The table below lists formation energy and volume per atom for 10 crystals that contain chlorine. These are calculated values, obtained with PBE+D3(BJ) using VASP 6.6.1.

```
crystal              formation energy (eV/atom)  volume per atom (Å³)
CaHgCl4 (P-4m2)                           -1.54                 25.74
VCl3 (R-3)                                -1.33                 21.94
TiZnCl2O2 (Pmm2)                          -2.00                 16.69
SiPbCl6 (P312)                            -1.15                 29.60
LaTaCl8 (P2)                              -1.78                 29.17
AgAuICl (Pmm2)                            -0.19                 25.55
ZrHfCl4F4 (P2)                            -2.77                 22.48
ZrBr3Cl (P1)                              -1.70                 31.28
Rb2CdI2Cl2 (I4/mmm)                       -1.57                 35.94
CuCl (CsCl type)                          -0.02                 15.48
```

For these crystals, knowing the volume per atom does not help much in guessing the formation energy. The formation energy is highest for CuCl, with -0.02 eV/atom, and lowest for ZrHfCl4F4, with -2.77 eV/atom. With volumes per atom of 25.74 Å³ and 25.55 Å³, CaHgCl4 and AgAuICl are very close in volume per atom. Their formation energies, -1.54 eV/atom and -0.19 eV/atom, are not.

Keep in mind that these results say nothing about whether each crystal can be made. Some of them exist only on paper.